The maximum atomic spin moment and band gap on the k-point mesh of crystals that contain silver

Below you will find 13 crystals that contain silver. Their maximum atomic spin moment and band gap on the k-point mesh were calculated with r2SCAN, and VASP 6.6.1 was the program used. The structures used here were relaxed beforehand with a different method, PBE+U. Zero stands for any gap under 0.1 eV. Keep in mind that the mean atomic mass needs no calculation of this kind, since the formula already fixes it.

| crystal | structure | max. spin moment of an atom (μB) | mean atomic mass (u) | gap on the k-point mesh (eV) |
|---|---|---|---|---|
| VAg7O6 | R3 | 0.0 | 64 | 0.48 |
| V3GaAg2O8 | C2/m | 1.8 | 40 | 0.13 |
| Rb2Co2Ag4O5 | P2_1/c | 2.5 | 62 | 0.68 |
| NaFeAg2O3 | P4_2/mnm | 2.8 | 49 | 0.67 |
| NaMnAgF6 | P4_2nm | 2.9 | 33 | 1.20 |
| TaCr3Ag2O8 | P6_3mc | 2.9 | 49 | 1.44 |
| KMn2Ag7O6 | C2/m | 3.6 | 63 | 0.00 |
| FeAgSbO4 | P4_322 | 3.7 | 50 | 0.00 |
| MnAgGe2O6 | P2 | 3.8 | 40 | 0.43 |
| GaFeAg2F7 | Imma | 3.8 | 43 | 0.00 |
| KMnAg2O3 | Pnma | 3.8 | 51 | 0.00 |
| V3FeAg2O10 | Pm | 4.0 | 37 | 0.00 |
| Mn7AgRh2O12 | C2 | 4.5 | 40 | 0.00 |

One trend stands out: when the maximum atomic spin moment is larger, the band gap on the k-point mesh is in most cases smaller. Exceptions do occur, such as TaCr3Ag2O8 compared with VAg7O6. With 2.9 μB against 0.0 μB, TaCr3Ag2O8 has the larger maximum atomic spin moment, but its band gap on the k-point mesh (1.44 eV) is larger than that of VAg7O6 (0.48 eV).